## Crystals that contain oxygen: band gaps

For 16 crystals that contain oxygen, band gaps were calculated with LDA, using FLEUR. The table gives the results. Structures come from an earlier relaxation with r2SCAN. No calculation went into the mean atomic mass. It is taken from the formula.

```
crystal,mean atomic mass (u),band gap (eV)
TiRuO3 (Cc),39.4,0.78
Ta2PbBi2O9 (I4/mmm),80.8,1.77
Sr6GeO8 (Fm-3m),48.4,1.53
La2O3 (P-3m1),65.2,3.73
GeSnO4 (Cmmm),42.6,0.97
La2MgO4 (I4/mmm),52.3,2.33
Hf2O (CdI2 type),124.3,0.00
Ba2HfTiO6 (Fm-3m),59.7,2.39
NbBiO4 (P2/c),61.0,2.20
WO2 (rutile),71.9,0.00
Sr3Zr2PbO9 (P4/mmm),53.1,1.22
MgO (CsCl type),20.2,2.57
HfSnO4 (P4/mmm),60.2,0.70
TiNbV2O8 (P2/m),30.9,0.00
TiRu3O8 (C2/m),39.9,0.00
LuCuO2 (R-3m),67.6,2.42
```

In this table, band gap and mean atomic mass show no clear relation.